The table lists the distance to the site's neighbours and change in volume per atom of 16 point defects in crystals that contain bismuth. The values were calculated with r2SCAN in the unnamed code.

```
crystal,crystal structure,defect,mean distance to neighbours (Å),change in volume (%)
KBi2,I4_1/amd,"Sr-doped, +3.6% biaxial strain in the (001) plane, cell of 24 atoms",4.0027,-0.760
BaAgBi,P6_3/mmc,"Sr-doped, cell of 24 atoms",3.6582,-1.185
Bi2SeO2,I4/mmm,12.5% Te,3.5875,1.235
ThBiSe,P4/nmm,"Y-doped, cell of 24 atoms",3.2337,-0.554
Li2MgBi,P4/mmm,"Pb-doped, cell of 32 atoms",3.0886,-0.095
Bi5Sb3,R3m,20% Sn,2.9751,-1.916
LuScPt2Bi2,R3m,"Ag-doped, cell of 24 atoms",2.9067,1.324
Ni3Sn3Bi,Cm,16.7% Cu,2.7338,1.599
Mg2BiAsO6,Cmcm,"Cl-doped, cell of 40 atoms",2.6053,3.485
Ca2NbBiO6,Amm2,"Sr-doped, cell of 40 atoms",2.5182,0.402
Ti4Bi2O11,C2/m,"Se-doped, cell of 34 atoms",2.5099,7.507
TaBiO4,P-1,"S-doped, cell of 24 atoms",2.4475,3.877
BiVO4,I4_1/a,6.25% Cl,2.3431,7.946
Cd2Ag3BiO6,C2/m,"H-doped, cell of 36 atoms",2.2680,0.547
BiFeO3,R3c,"Se-doped, cell of 40 atoms",2.1178,3.833
MgBi2O6,P4_2/mnm,"P-doped, cell of 36 atoms",1.4923,11.506
```

The table shows a tendency. The larger the distance to the site's neighbours, the smaller the change in volume per atom, in most cases. Compare Cl-doped Mg2BiAsO6 and H-doped Cd2Ag3BiO6. The distance to the site's neighbours is 2.6053 Å for Cl-doped Mg2BiAsO6 and 2.2680 Å for H-doped Cd2Ag3BiO6. The change in volume per atom is 3.485 % for Cl-doped Mg2BiAsO6 and 0.547 % for H-doped Cd2Ag3BiO6. So Cl-doped Mg2BiAsO6 has the larger distance to the site's neighbours but the larger change in volume per atom. Sr-doped Ca2NbBiO6 and Se-doped Ti4Bi2O11 show how the change in volume per atom can differ at a similar distance to the site's neighbours. The distance to the site's neighbours is 2.5182 Å and 2.5099 Å. The change in volume per atom is 0.402 % and 7.507 %.